# Calculated defect formation energy, outward shift of the neighbours and maximum shift of a host atom for sulfur vacancies in crystals that contain sulfur

Listed below are defect formation energy, outward shift of the neighbours and maximum shift of a host atom of 7 sulfur vacancies in crystals that contain sulfur. All values were calculated with PBE+D3(BJ) using VASP.

| crystal | crystal structure | defect | defect formation energy (eV) | mean outward shift of neighbours (Å) | max. shift of a host atom (Å) |
|---|---|---|---|---|---|
| ZrTiS4 | P3m1 | S vacancy (site 3 of 4), cell of 23 atoms | 2.6 | 0.26 | 0.265 |
| Nb2SeS3 | P-6m2 | S vacancy (site 2 of 3), cell of 35 atoms | 2.7 | 0.19 | 0.553 |
| NbWS4 | P-6m2 | S vacancy (next to 3 Nb), cell of 23 atoms | 2.8 | 0.12 | 0.265 |
| ZrHfS4 | P-3m1 | S vacancy (next to 3 Hf), +1.5% biaxial strain in the (0001) plane, cell of 23 atoms | 4.4 | 0.08 | 0.082 |
| WMo3Se5S3 | P3m1 | S vacancy (site 3 of 3), cell of 35 atoms | 3.5 | 0.01 | 0.090 |
| TiMoS4 | P-6m2 | S vacancy (next to 3 Mo), cell of 23 atoms | 3.5 | -0.02 | 0.078 |
| WMo3S8 | Pmm2 | S vacancy (site 1 of 4), cell of 23 atoms | 3.3 | -0.03 | 0.039 |

A larger maximum shift of a host atom tends to go with a larger outward shift of the neighbours, though not without exceptions. The S vacancy in Nb2SeS3 and the S vacancy in ZrTiS4 go against this tendency. The maximum shift of a host atom of the S vacancy in Nb2SeS3 is 0.553 Å and that of the S vacancy in ZrTiS4 is 0.265 Å, but the outward shift of the neighbours of the S vacancy in Nb2SeS3, 0.19 Å, is smaller than that of the S vacancy in ZrTiS4, 0.26 Å. At the ends of the outward shift of the neighbours range stand the S vacancy in WMo3S8, with -0.03 Å, and the S vacancy in ZrTiS4, with 0.26 Å.

The defects carry no charge, and their energies assume exchange of atoms with the pure elements.